Here we have 7 crystals that contain phosphorus, and the table gives their elastic constant C33, maximum zone-centre phonon frequency without LO shift and volume per atom as we calculate them with PBE in VASP.

```json
[
  {"crystal": "B2PN", "structure": "P3m1", "C33 (GPa)": 643.9, "max. phonon at Γ, no LO shift (cm⁻¹)": 953.7, "volume per atom (Å³)": 8.9},
  {"crystal": "In3AsP2", "structure": "P3m1", "C33 (GPa)": 105.8, "max. phonon at Γ, no LO shift (cm⁻¹)": 307.3, "volume per atom (Å³)": 27.5},
  {"crystal": "Li3LaBiP", "structure": "P3m1", "C33 (GPa)": 94.3, "max. phonon at Γ, no LO shift (cm⁻¹)": 405.3, "volume per atom (Å³)": 21.1},
  {"crystal": "Mg2PCl", "structure": "R3m", "C33 (GPa)": 23.4, "max. phonon at Γ, no LO shift (cm⁻¹)": 391.7, "volume per atom (Å³)": 26.0},
  {"crystal": "BaMg2P2", "structure": "P-3m1", "C33 (GPa)": 102.3, "max. phonon at Γ, no LO shift (cm⁻¹)": 299.7, "volume per atom (Å³)": 25.4},
  {"crystal": "CaCd2P2", "structure": "P-3m1", "C33 (GPa)": 89.6, "max. phonon at Γ, no LO shift (cm⁻¹)": 241.7, "volume per atom (Å³)": 22.8},
  {"crystal": "MgAgP", "structure": "P-62m", "C33 (GPa)": 129.8, "max. phonon at Γ, no LO shift (cm⁻¹)": 287.3, "volume per atom (Å³)": 17.7}
]
```

The maximum zone-centre phonon frequency without LO shift runs from 241.7 cm⁻¹ for CaCd2P2 up to 953.7 cm⁻¹ for B2PN. If we plot elastic constant C33 against maximum zone-centre phonon frequency without LO shift for these crystals, we get no clear pattern.